## Comparing band gaps in crystals of three elements

The table below collects the band gaps for 18 crystals of three elements, computed with HSE06@PBE in GPAW. Before any of these calculations, the crystal structures had been relaxed with PBEsol, which is another method. The mean atomic mass column isn't a calculated result, since it simply follows from the formula.

| crystal | structure | mean atomic mass (u) | band gap (eV) |
|---|---|---|---|
| Cs2BrCl | Heusler | 95.3 | 6.197 |
| Na4IF3 | Pm-3m | 34.5 | 6.176 |
| Ba2Hf7O16 | R-3 | 71.2 | 5.846 |
| SrCaO2 | P4/mmm | 39.9 | 5.210 |
| Mg2SO | P4/mmm | 24.2 | 4.621 |
| KSrH3 | cubic perovskite | 25.9 | 2.710 |
| LiInS2 | R3m | 46.5 | 2.627 |
| GeSn3O8 | Pmm2 | 46.4 | 2.624 |
| WTeO6 | P4mm | 50.9 | 2.155 |
| Zr3HfS8 | Pmm2 | 59.1 | 1.880 |
| NaLi2As | Heusler | 27.9 | 1.751 |
| GaC2N | P222_1 | 26.9 | 1.730 |
| Li2As2C | I4/mmm | 35.1 | 1.159 |
| Ga3P2N | Imm2 | 47.5 | 1.126 |
| AlIn2As3 | Cm | 80.2 | 1.044 |
| Ga2AsP | C2/m | 61.3 | 1.020 |
| Mg6Sb3As | Cm | 58.6 | 0.700 |
| Sn6SeS5 | P-3m1 | 79.3 | 0.160 |

Sorting these crystals by band gap tells us nothing clear about their mean atomic mass. Now Cs2BrCl and Na4IF3 are almost equal in band gap, 6.197 eV and 6.176 eV, yet their mean atomic mass differs clearly, 95.3 u against 34.5 u.